### Band gaps for a set of crystals of space group R-3m

This table records the band gaps calculated for 7 crystals of space group R-3m. Quantum ESPRESSO was used with AM05 throughout. Structural relaxation had been done beforehand with PBEsol. The mean atomic mass was taken from the formula and was not calculated. The band gaps from AM05 were expected to be smaller than measured ones, as is usual for this method.

```
crystal  band gap (eV)  mean atomic mass (u)
AlCuO2           1.914                  30.6
Mg3ZnO4          3.266                  25.3
ZrHfSe4          0.000                  97.6
NaYSe2           1.757                  67.5
ZrHfO4           3.437                  55.6
ZrHfS4           0.000                  66.3
Hg4Sb            0.000                 184.8
```

A pair with nearly equal mean atomic mass was NaYSe2, at 67.5 u, and ZrHfS4, at 66.3 u. The band gap was 1.757 eV for the first and 0.000 eV for the second. Where the mean atomic mass was higher, the band gap was usually smaller. NaYSe2 and ZrHfS4 went against this. With a mean atomic mass of 67.5 u, NaYSe2 exceeded ZrHfS4, at 66.3 u, yet the band gap of NaYSe2 was 1.757 eV and thus larger than the 0.000 eV of ZrHfS4. Splitting the table into the 3 crystals that contain oxygen and the rest gave mean band gaps of 2.872 eV and 0.439 eV.